# Worked example with crystals that contain sulfur and their transverse speed of sound and density

For this exercise we took 7 crystals that contain sulfur and calculated their transverse speed of sound and density with revPBE, using SIESTA. The results are in the table. Note for beginners: the mean atomic mass was obtained from the chemical formula alone, not from the calculations.

```json
[
  {"crystal": "NbSF2", "structure": "P4/mmm", "transverse speed of sound (km/s)": 3.6, "density (g/cm³)": 3.4, "mean atomic mass (u)": 40.74},
  {"crystal": "Co2NiS4", "structure": "C2/m", "transverse speed of sound (km/s)": 3.0, "density (g/cm³)": 4.9, "mean atomic mass (u)": 43.54},
  {"crystal": "MgCdSeS", "structure": "Pmm2", "transverse speed of sound (km/s)": 2.1, "density (g/cm³)": 3.7, "mean atomic mass (u)": 61.94},
  {"crystal": "Pb2SeS", "structure": "P3m1", "transverse speed of sound (km/s)": 1.6, "density (g/cm³)": 7.2, "mean atomic mass (u)": 131.36},
  {"crystal": "HgS", "structure": "rock salt", "transverse speed of sound (km/s)": 1.6, "density (g/cm³)": 9.0, "mean atomic mass (u)": 116.33},
  {"crystal": "CaCdSeS", "structure": "Pmm2", "transverse speed of sound (km/s)": 1.5, "density (g/cm³)": 3.4, "mean atomic mass (u)": 65.88},
  {"crystal": "CdHgSeS", "structure": "Pmm2", "transverse speed of sound (km/s)": 1.5, "density (g/cm³)": 6.0, "mean atomic mass (u)": 106.01}
]
```

The mean atomic mass and the transverse speed of sound tended to move in opposite directions. Crystals whose mean atomic mass was higher mostly had a transverse speed of sound that was lower. The trend did not hold for every pair. Pb2SeS had the higher mean atomic mass (131.36 u against 65.88 u), yet its transverse speed of sound (1.6 km/s) was higher than that of CaCdSeS (1.5 km/s). It was also useful to average by group. For the 4 crystals that contain selenium, the mean transverse speed of sound came to 1.7 km/s, compared with 2.7 km/s for the remaining crystals.